Crystals of space group I4_1/amd: electron mean free path at 300 K, phonon-limited resistivity at 300 K, mean nearest-neighbour distance and c-axis product of resistivity and mean free path

The following table collects the calculated electron mean free path at 300 K, phonon-limited resistivity at 300 K, mean nearest-neighbour distance and c-axis product of resistivity and mean free path of 16 crystals of space group I4_1/amd. The calculations were carried out in the unnamed code at the PBEsol level.

| crystal | electron mean free path at 300 K (nm) | resistivity from phonons at 300 K (μΩ cm) | mean nearest-neighbour distance (Å) | c-axis product of resistivity and mean free path (×10⁻¹⁶ Ω m²) |
|---|---|---|---|---|
| PtRh | 5.94 | 8 | 2.720 | 4.36 |
| Si | 12.41 | 6 | 2.488 | 6.05 |
| NbB2 | 7.85 | 8 | 1.992 | 6.55 |
| TaB2 | 7.63 | 8 | 1.986 | 6.59 |
| LiAg | 17.99 | 6 | 2.768 | 8.25 |
| NbAl | 5.88 | 24 | 2.765 | 8.51 |
| MoB2 | 2.71 | 25 | 1.970 | 10.20 |
| AgPt | 13.48 | 12 | 2.790 | 11.71 |
| LaSi2 | 6.38 | 20 | 2.604 | 11.73 |
| Sc2N | 2.59 | 75 | 2.203 | 13.05 |
| LaGe2 | 5.02 | 36 | 2.759 | 14.37 |
| Sc2O | 3.25 | 55 | 2.181 | 15.84 |
| LaGa2 | 2.03 | 89 | 2.748 | 16.51 |
| TiAl | 8.50 | 28 | 2.703 | 17.84 |
| Ti2N | 6.54 | 31 | 2.030 | 25.17 |
| SrSi2 | 8.57 | 30 | 2.599 | 35.47 |

The phonon-limited resistivity at 300 K and the c-axis product of resistivity and mean free path tend to rise together across the table. An exception is Sc2N compared with TiAl. Although Sc2N has the higher phonon-limited resistivity at 300 K, 75 μΩ cm against 28 μΩ cm, its c-axis product of resistivity and mean free path of 13.05 ×10⁻¹⁶ Ω m² is smaller than the 17.84 ×10⁻¹⁶ Ω m² of TiAl.